Computed maximum zone-centre phonon frequency without LO shift and density for a set of crystals that contain zinc

Using r2SCAN as implemented in the unnamed code, we computed the maximum zone-centre phonon frequency without LO shift and density of 11 crystals that contain zinc, and the table shows them side by side. No calculation is behind the mean atomic mass. The formula of each crystal determines it.

| crystal | mean atomic mass (u) | max. phonon at Γ, no LO shift (cm⁻¹) | density (g/cm³) |
|---|---|---|---|
| Zn2HgTe3 (I2_12_12_1) | 119 | 183.7 | 7.1 |
| Y2ZnPt (P4/mmm) | 110 | 188.2 | 8.3 |
| Zn2Cd2Te3Se (C2) | 102 | 195.5 | 5.6 |
| ZnCdTeSe (R3m) | 96 | 204.0 | 5.6 |
| Zn2CdTe2Se (Cm) | 96 | 204.5 | 5.6 |
| BaZn2As2 (I4/mmm) | 84 | 214.3 | 6.0 |
| TiZn3 (Cu3Au type) | 61 | 266.9 | 6.9 |
| MgZnCd2Se4 (Amm2) | 79 | 293.5 | 4.9 |
| Zn5Se4S (R3m) | 67 | 317.5 | 5.1 |
| Zn3CdS4 (P-4m2) | 55 | 328.1 | 4.3 |
| TiZnCuAgS4 (I-4) | 52 | 405.0 | 4.2 |

As a rule, though not without exceptions, the mean atomic mass is lower where the maximum zone-centre phonon frequency without LO shift is higher. One pair that goes against it is MgZnCd2Se4 and TiZn3. Although MgZnCd2Se4 has the higher maximum zone-centre phonon frequency without LO shift, 293.5 cm⁻¹ compared with 266.9 cm⁻¹, its mean atomic mass of 79 u is higher than the 61 u of TiZn3. The highest maximum zone-centre phonon frequency without LO shift in the table belongs to TiZnCuAgS4, at 405.0 cm⁻¹, and the lowest maximum zone-centre phonon frequency without LO shift to Zn2HgTe3, at 183.7 cm⁻¹. The 3 crystals that contain sulfur have a mean maximum zone-centre phonon frequency without LO shift of 350.2 cm⁻¹, against 218.8 cm⁻¹ for the rest.